## Results for crystals that contain gallium: elastic constant C44, maximum zone-centre phonon frequency without LO shift and elastic constant C12

Below are 9 crystals that contain gallium with their elastic constant C44, maximum zone-centre phonon frequency without LO shift and elastic constant C12, as calculated in SevenNet with SevenNet-0+D3(BJ).

| crystal | structure | C44 (GPa) | max. phonon at Γ, no LO shift (cm⁻¹) | C12 (GPa) |
|---|---|---|---|---|
| AlGaWO6 | P-42_1m | 93.4 | 879 | 174 |
| AlGaIn2O6 | R-3 | 66.7 | 655 | 148 |
| MgZnGa4O8 | F-43m | 95.8 | 678 | 146 |
| ZnGaTlO4 | R3m | 44.0 | 597 | 140 |
| Y2GaInO6 | P-6m2 | 72.6 | 682 | 128 |
| GaInBi2O6 | P-6m2 | 60.8 | 609 | 127 |
| Mg2GaAgSe4 | I-42m | 20.3 | 267 | 45 |
| BaLiGaF6 | P-31c | 31.0 | 530 | 33 |
| Ga3InTe2Se2 | P3m1 | 5.4 | 259 | 25 |

- On the whole, the maximum zone-centre phonon frequency without LO shift and the elastic constant C44 go up together: a higher maximum zone-centre phonon frequency without LO shift tends to come with a higher elastic constant C44.
- AlGaWO6 and MgZnGa4O8 do not follow this. The maximum zone-centre phonon frequency without LO shift of AlGaWO6 is higher (879 cm⁻¹ versus 678 cm⁻¹), but its elastic constant C44 of 93.4 GPa is lower than the 95.8 GPa of MgZnGa4O8.
- Crystals that contain oxygen (6 of them) have a mean elastic constant C44 of 72.2 GPa, compared with 18.9 GPa for the others.